# Table of lattice parameter a, elastic constant C12 and density for crystals with the fcc structure

The table below lists the lattice parameter a, elastic constant C12 and density of 10 crystals with the fcc structure, calculated with r2SCAN in GPAW.

```
crystal,a (Å),C12 (GPa),density (g/cm³)
Pt,3.95,239.6,21.0
Ru,3.79,239.1,12.3
Ir,3.85,237.4,22.4
Mn,3.48,234.6,8.7
Co,3.52,175.9,9.0
Pd,3.92,171.0,11.8
Ti,4.11,101.9,4.6
Hf,4.49,85.8,13.1
Zr,4.53,78.3,6.5
In,4.72,43.6,7.3
```

Crystals with a larger lattice parameter a generally have a lower elastic constant C12. Against this tendency, the elastic constant C12 of Pt is higher than that of Co, 239.6 GPa as opposed to 175.9 GPa, even though Pt has the larger lattice parameter a of the two (3.95 Å as opposed to 3.52 Å). Values of the elastic constant C12 extend from 239.6 GPa in the case of Pt to 43.6 GPa in the case of In.